## Table: band gaps for crystals of space group Amm2

For this entry we calculated the band gaps of 6 crystals of space group Amm2, using HSE06 as implemented in the unnamed plane-wave code. Keep in mind that the geometries were taken from a PBE+D3(BJ) relaxation done beforehand. The mean atomic mass column is taken from the formula, not from any of the runs.

```
crystal,mean atomic mass (u),band gap (eV)
AlB5N6,13.76,3.8
AlBN2,16.45,3.5
MgHgH3F,41.15,1.3
ZnHgH3F,48.00,2.5
CdHgH3F,55.84,2.2
AlB5Sb6,67.63,0.0
```

Where the mean atomic mass is higher, the band gap is usually smaller. Take ZnHgH3F (mean atomic mass 48.00 u, band gap 2.5 eV) and MgHgH3F (mean atomic mass 41.15 u, band gap 1.3 eV). The first has the higher mean atomic mass, but its band gap is larger, which goes against the trend.